### The lattice parameter b, formation energy and lattice parameter a of crystals of space group Pm that contain nitrogen

Using vdW-DF-C09 calculations run in SIESTA, the lattice parameter b, formation energy and lattice parameter a were determined for 7 crystals of space group Pm that contain nitrogen. The results are shown below.

| crystal | b (Å) | formation energy (eV/atom) | a (Å) |
|---|---|---|---|
| Si3Ge3N8 | 3.0144 | -0.7926 | 7.8629 |
| Si2Ge3SnN8 | 3.0922 | -0.5000 | 7.9779 |
| HfGe5N8 | 3.1615 | -0.4889 | 8.0978 |
| SiGe5N8 | 3.0805 | -0.4433 | 8.0239 |
| SiGe3Sn2N8 | 3.1752 | -0.2533 | 8.1780 |
| Ge5SnN8 | 3.1580 | -0.1728 | 8.0720 |
| Ge3Sn3N8 | 3.2698 | -0.0113 | 8.4727 |

Of the crystals listed, Ge3Sn3N8 has the largest lattice parameter a (8.4727 Å), while the smallest lattice parameter a belongs to Si3Ge3N8 (7.8629 Å). Sorting the crystals by lattice parameter b reveals a general tendency for the lattice parameter a to be larger where the lattice parameter b is larger.

Comparing Si2Ge3SnN8 with SiGe5N8 shows a departure from the tendency: Si2Ge3SnN8 has the larger lattice parameter b (3.0922 Å versus 3.0805 Å) but the smaller lattice parameter a (7.9779 Å versus 8.0239 Å). Separating the table into the 4 crystals that contain silicon and the rest gives mean values of the lattice parameter a of 8.0107 Å and 8.2142 Å respectively.